## Table of band gap, formation energy and density for crystals that contain caesium

This table collects the band gap, formation energy and density of 8 crystals that contain caesium. The values come from PBEsol calculations carried out in GPAW.

| crystal | band gap (eV) | formation energy (eV/atom) | density (g/cm³) |
|---|---|---|---|
| CsReO4 (I4_1/amd) | 4.4 | -1.9315 | 5.0 |
| CsRbGe2Br6 (Pm) | 3.0 | -1.2180 | 3.9 |
| Cs4LiFeBr8 (P4/mmm) | 0.0 | -1.4163 | 3.4 |
| CsK3 (P4/mmm) | 0.0 | 0.0066 | 1.3 |
| CsRb2ScF6 (I4/m) | 6.1 | -3.2697 | 3.8 |
| CsRbScTlCl6 (F-43m) | 3.2 | -1.9203 | 3.5 |
| Cs5RbBr6 (P-3m1) | 4.3 | -1.9056 | 3.7 |
| CsSi (Cmcm) | 0.0 | 0.0482 | 3.7 |

- No crystal in the table exceeds the density of CsReO4, which is 5.0 g/cm³. None falls below that of CsK3, which is 1.3 g/cm³.
- Where the band gap is larger, the density is mostly higher too.
- Compare Cs5RbBr6 and CsRbGe2Br6. The band gap is larger for Cs5RbBr6 (4.3 eV) than for CsRbGe2Br6 (3.0 eV), while the density is lower for Cs5RbBr6 (3.7 g/cm³) than for CsRbGe2Br6 (3.9 g/cm³).